# Calculated net spin moment per atom and formation energy of crystals that contain antimony

This table contains net spin moment per atom and formation energy of 9 crystals that contain antimony, computed at the PBE level with Quantum ESPRESSO 7.5.

| crystal | structure | net moment per atom (μB) | formation energy (eV/atom) |
|---|---|---|---|
| Mn2PbSb | P-6m2 | 1.6 | 0.18 |
| Cr2BiSbO6 | R3 | 0.6 | -1.38 |
| CdFe2Sb2P6O24 | R-3 | 0.3 | -1.83 |
| CrFeBSb | Pmn2_1 | 1.0 | 0.24 |
| CaFeCoSb2 | I-4m2 | 0.4 | -0.21 |
| Ba2MnReSb4 | I-4m2 | 0.3 | -0.35 |
| Fe2BiSbO6 | Cm | 1.0 | -1.19 |
| Mn2FeCuSb2 | R3m | 1.2 | 0.06 |
| Li4VSbO6 | C2 | 0.2 | -1.95 |

The net spin moment per atom ranges from 0.2 μB for Li4VSbO6 to 1.6 μB for Mn2PbSb. Where the formation energy is higher, the net spin moment per atom is usually larger too. Not all crystals follow this pattern. For CaFeCoSb2, the formation energy is -0.21 eV/atom and thus higher than the -1.19 eV/atom of Fe2BiSbO6, while the net spin moment per atom of CaFeCoSb2 (0.4 μB) is smaller than that of Fe2BiSbO6 (1.0 μB). A mean net spin moment per atom of 1.0 μB is found for the 3 crystals that contain manganese. For the others, the mean is 0.6 μB.